Values of density and lattice parameter a in crystals of the NiAs type

This table covers 11 crystals of the NiAs type. Their density and lattice parameter a were obtained from calculations with SevenNet-l3i5 in SevenNet.

| crystal | density (g/cm³) | a (Å) |
|---|---|---|
| TiSb | 6.34 | 4.05 |
| TaAs | 12.10 | 3.40 |
| CrAs | 6.47 | 3.64 |
| MnSe | 5.80 | 3.86 |
| PdSi | 6.97 | 3.63 |
| ZnSe | 6.18 | 3.79 |
| VS | 5.17 | 3.17 |
| ZrS | 5.72 | 3.37 |
| CoSe | 7.85 | 3.59 |
| NaSb | 4.14 | 4.90 |
| PdBi | 11.27 | 4.32 |

Across the table, the lattice parameter a and the density vary without a recognizable connection. The lattice parameter a is largest for NaSb, with 4.90 Å, and smallest for VS, with 3.17 Å. TaAs and ZrS have nearly the same lattice parameter a (3.40 Å and 3.37 Å) but clearly different values of the density, at 12.10 g/cm³ and 5.72 g/cm³.